# Results for crystals that contain oxygen: minimum direct gap and volume per atom

SIESTA was used to calculate minimum direct gap and volume per atom at the LDA level for 12 crystals that contain oxygen, and the table reports the values obtained.

| crystal | structure | minimum direct gap (eV) | volume per atom (Å³) |
|---|---|---|---|
| Na2O | Pn-3m | 0.7 | 19.82 |
| LiYO2 | P6_3/mmc | 3.4 | 14.54 |
| Nb2O5 | Pmm2 | 2.0 | 12.11 |
| PbTiO3 | P4mm | 1.7 | 11.99 |
| AlGa2Au3O6 | C2/m | 0.6 | 11.43 |
| HfSnO4 | P-4m2 | 1.9 | 11.01 |
| CdAs2O6 | P-31m | 2.1 | 10.99 |
| ZnWO4 | P2/c | 2.8 | 10.57 |
| Al2CuAgO4 | P-6m2 | 2.2 | 10.18 |
| V2O5 | C2/c | 1.4 | 9.78 |
| ScAl3O6 | R3 | 5.3 | 8.99 |
| TiSiO4 | I4_1md | 1.4 | 8.88 |

The values of volume per atom and minimum direct gap in the table are not related in a clear way. ScAl3O6 and TiSiO4 have nearly the same volume per atom (8.99 Å³ and 8.88 Å³) but clearly different minimum direct gaps (5.3 eV and 1.4 eV). Minimum direct gap ranges from 0.6 eV for AlGa2Au3O6 to 5.3 eV for ScAl3O6.

LDA usually gives volumes slightly smaller than measured, and so densities slightly too high.